**Crystals that contain copper with their computed Debye temperature, elastic constant C12, density and volume per atom**

This entry collects 8 crystals that contain copper. For each one, the Debye temperature, elastic constant C12, density and volume per atom were calculated with r2SCAN, and the runs were done in the unnamed code.

<table>
<tr><th>crystal</th><th>structure</th><th>elastic Debye temperature (K)</th><th>C12 (GPa)</th><th>density (g/cm³)</th><th>volume per atom (Å³)</th></tr>
<tr><td>AlGaCu2O4</td><td>P-3m1</td><td>556.2</td><td>88.29</td><td>5.7</td><td>10.39</td></tr>
<tr><td>Ni7Cu</td><td>Fm-3m</td><td>493.6</td><td>173.80</td><td>9.3</td><td>10.61</td></tr>
<tr><td>Cu2AgRh</td><td>P3m1</td><td>323.1</td><td>141.55</td><td>10.3</td><td>13.63</td></tr>
<tr><td>SrCuN</td><td>P6_3/mmc</td><td>383.5</td><td>84.82</td><td>6.1</td><td>15.09</td></tr>
<tr><td>Ta2AlCu</td><td>P4/mmm</td><td>331.2</td><td>88.60</td><td>12.0</td><td>15.66</td></tr>
<tr><td>ZrTiCu</td><td>P4/nmm</td><td>321.0</td><td>108.73</td><td>6.5</td><td>17.34</td></tr>
<tr><td>CuInS2</td><td>P-4m2</td><td>288.8</td><td>38.39</td><td>4.7</td><td>21.22</td></tr>
<tr><td>Ga2CuPSe2</td><td>I-4m2</td><td>328.2</td><td>32.13</td><td>5.1</td><td>21.27</td></tr>
</table>

The Debye temperature spans a range from 288.8 K for CuInS2 up to 556.2 K for AlGaCu2O4, which mark the lowest and highest values in the set. Looking down the table, you will see that a lower Debye temperature mostly comes with a larger volume per atom, although not in every case. A case that breaks the pattern is Ta2AlCu. Its volume per atom of 15.66 Å³ is larger than the 13.63 Å³ of Cu2AgRh, and yet its Debye temperature, at 331.2 K, is higher than the 323.1 K of Cu2AgRh.